Here are gap between filled and empty levels, distance to the site's neighbours and change in volume per atom for 6 point defects in crystals that contain nitrogen. None of these are measured. They were calculated with rVV10 in the unnamed code.

| crystal | crystal structure | defect | gap between filled and empty levels (eV) | mean distance to neighbours (Å) | change in volume (%) |
|---|---|---|---|---|---|
| HgCN2 | P2_1/c | 12.5% Zn | 1.69 | 2.0054 | -2.67 |
| AlB6N7 | R3 | C-doped, cell of 56 atoms | 1.09 | 1.4939 | 1.03 |
| BN | P-6m2 | 12.5% C | 0.23 | 1.4997 | 1.76 |
| PdN2O6 | P2_1/c | Si-doped, cell of 36 atoms | 0.22 | 1.5842 | 2.77 |
| AgNO2 | Imm2 | Si-doped, cell of 32 atoms | 0.00 | 1.6144 | 3.04 |
| AlB5N6 | Cm | Se-doped, cell of 36 atoms | 0.84 | 2.0038 | 3.89 |

Crystals with a larger gap between filled and empty levels mostly have a smaller change in volume per atom. The tendency does not hold for Se-doped AlB5N6 and Si-doped PdN2O6. The gap between filled and empty levels is 0.84 eV for Se-doped AlB5N6 and 0.22 eV for Si-doped PdN2O6. The change in volume per atom is 3.89 % for Se-doped AlB5N6 and 2.77 % for Si-doped PdN2O6, so larger for Se-doped AlB5N6.